A comparison of maximum atomic spin moment and gap between filled and empty levels among point defects in crystals that contain oxygen

The following table summarises calculated maximum atomic spin moment and gap between filled and empty levels for 10 point defects in crystals that contain oxygen, obtained with PBEsol in SIESTA. The geometries were taken from an earlier relaxation with PBE.

| crystal | crystal structure | defect | max. spin moment of an atom (μB) | gap between filled and empty levels (eV) |
|---|---|---|---|---|
| ScFe2BiO6 | R3 | Al-doped, cell of 40 atoms | 3.762 | 0.88 |
| La2HfWO8 | Pc | La vacancy (site 2 of 2), cell of 23 atoms | 0.598 | 0.00 |
| SiO2 | P3_121 | Ga-doped, cell of 27 atoms | 0.169 | 0.00 |
| TaInO4 | P2/c | Ta vacancy, cell of 23 atoms | 0.927 | 0.02 |
| Si3GeO8 | Cmmm | Nb-doped, cell of 48 atoms | 0.754 | 0.72 |
| LaYAl2O6 | R32 | La vacancy, cell of 39 atoms | 0.321 | 0.00 |
| Al2O3 | R-3c | P-doped, cell of 40 atoms | 0.594 | 0.73 |
| La5YO9 | P3m1 | La vacancy (site 2 of 5), cell of 44 atoms | 0.241 | 0.00 |
| LiCdPO4 | C2 | Tl-doped, +1.6% biaxial strain in the (110) plane, cell of 35 atoms | 0.328 | 0.20 |
| BaTiO3 | R3m | Ti vacancy, −1.6% biaxial strain in the (0001) plane, cell of 34 atoms | 0.402 | 0.00 |

Taking the 3 crystals that contain lanthanum as one group, their mean gap between filled and empty levels comes to 0.00 eV, against 0.36 eV for all other crystals in the table. On the whole, the maximum atomic spin moment follows the gap between filled and empty levels, with crystals of larger gap between filled and empty levels mostly showing a larger maximum atomic spin moment.

A counterexample is provided by P-doped Al2O3, whose gap between filled and empty levels of 0.73 eV is larger than the 0.02 eV of the Ta vacancy in TaInO4, while its maximum atomic spin moment of 0.594 μB is smaller than that of the Ta vacancy in TaInO4, which is 0.927 μB. The same kind of departure appears for Tl-doped LiCdPO4 and the La vacancy in La2HfWO8. The gap between filled and empty levels is larger for Tl-doped LiCdPO4 than for the La vacancy in La2HfWO8 (0.20 eV and 0.00 eV), and yet the maximum atomic spin moment of Tl-doped LiCdPO4 is smaller (0.328 μB, compared with 0.598 μB).